For 13 crystals of space group F-43m, we calculated the volume per atom and density with PET-OMAD-S, using UPET, and collect the results in the following table. Unlike the other columns, the mean atomic mass does not come from the calculations but simply from the formula.

\begin{tabular}{lrrr}
\hline
crystal & mean atomic mass (u) & volume per atom (Å³) & density (g/cm³) \\
\hline
NaLiAg6I8 & 105.8 & 34.61 & 5.075 \\
MgIn4CdTe8 & 115.5 & 32.47 & 5.905 \\
LiIn5Se8 & 86.6 & 25.67 & 5.604 \\
GaAlP2 & 39.7 & 20.29 & 3.246 \\
Li2InAg & 59.1 & 17.05 & 5.761 \\
CsRbW4N12 & 62.3 & 16.24 & 6.374 \\
TiTaAlW & 109.9 & 15.99 & 11.412 \\
LiGaCdPt & 96.0 & 15.44 & 10.330 \\
BaSrZrHfO6 & 59.1 & 14.20 & 6.907 \\
BaSrZrSnO6 & 53.1 & 14.00 & 6.295 \\
BaNaTiBiO6 & 51.3 & 13.24 & 6.436 \\
ZnGa4CdO8 & 41.8 & 10.96 & 6.329 \\
ZnCuRh4O8 & 47.8 & 10.89 & 7.285 \\
\hline
\end{tabular}

In most cases, a larger volume per atom goes together with a lower density. A comparison of TiTaAlW with ZnGa4CdO8 runs against this tendency: TiTaAlW has a larger volume per atom (15.99 Å³ against 10.96 Å³), and yet its density, 11.412 g/cm³, is higher than the 6.329 g/cm³ of ZnGa4CdO8.

Why is TiTaAlW denser than ZnGa4CdO8 when its volume per atom is larger? Its atoms are heavier on average (109.9 u against 41.8 u), and density is mean atomic mass over volume per atom. For the 5 crystals that contain oxygen, the mean volume per atom comes to 12.66 Å³. The other crystals give a mean of 22.22 Å³.